Below you will find 8 crystals that contain oxygen, each with its volume per atom, transverse speed of sound and band gap. These numbers were calculated, not measured: the method is r2SCAN+D4, and the program is the unnamed code.

```
crystal       structure  volume per atom (Å³)  transverse speed of sound (km/s)  band gap (eV)
ZnCdO2             P3m1                  13.8                             1.936          0.428
MgZn3Cd2O6         P31m                  13.1                             2.331          1.144
InCuO2         P6_3/mmc                  13.6                             2.473          0.697
LuGaO3              R-3                  11.4                             2.908          4.537
Zn2AlGa2InO8       C2/m                  10.6                             3.770          2.966
CsSe2O6           Fd-3m                  13.0                             4.182          0.000
CsS2O6             R-3m                  11.0                             4.375          1.245
Al2GaInO6            R3                   9.7                             4.398          4.052
```

The transverse speed of sound and the volume per atom tend to move in opposite directions: where the transverse speed of sound is higher, the volume per atom is mostly smaller. Here is one case that does not fit: the transverse speed of sound is 2.473 km/s for InCuO2 and 2.331 km/s for MgZn3Cd2O6, while the volume per atom is 13.6 Å³ for InCuO2 and 13.1 Å³ for MgZn3Cd2O6, so InCuO2 has the larger volume per atom of the two.

These results don't tell us which crystals can be made in practice. Some of the crystals here exist only on paper.